VASP calculations with SCAN gave the minimum direct gaps of the 16 crystals that contain sulfur in the table. All crystal structures had been relaxed with PBE+D3(BJ) before these calculations. Unlike the other columns, the mean atomic mass is fixed by the formula alone.

| crystal | structure | mean atomic mass (u) | minimum direct gap (eV) |
|---|---|---|---|
| HfS2 | CdI2 type | 80.9 | 2.1 |
| Al4Te2SeS | P3m1 | 59.3 | 1.7 |
| SnS2 | P6_3mc | 60.9 | 1.7 |
| Mo4Se5S3 | Pm | 72.9 | 1.3 |
| W2Mo2Se5S3 | Pm | 87.6 | 1.3 |
| SnSeS | P2/m | 76.6 | 1.2 |
| Mo4Te2Se3S3 | Pm | 81.0 | 1.1 |
| WMoSe3S | P3m1 | 91.5 | 1.1 |
| Sb2S3 | C2/m | 67.9 | 1.1 |
| Al2Tl2Se3S | P3m1 | 91.5 | 1.0 |
| ZrSeS | P-3m1 | 67.4 | 0.9 |
| TiSnS4 | P3m1 | 49.1 | 0.8 |
| Mo2TeSeS2 | P3m1 | 77.1 | 0.5 |
| Ga4Te2SeS | P3m1 | 80.6 | 0.4 |
| Sb2S3 | R-3m | 67.9 | 0.3 |
| In4Te2SeS | P3m1 | 103.2 | 0.3 |

The minimum direct gap decreases at each step down the group: Al4Te2SeS 1.7 eV, Ga4Te2SeS 0.4 eV, In4Te2SeS 0.3 eV. No pattern connecting mean atomic mass and minimum direct gap emerges from this table. HfS2 and Ga4Te2SeS have nearly the same mean atomic mass (80.9 u and 80.6 u) but clearly different minimum direct gaps (2.1 eV and 0.4 eV).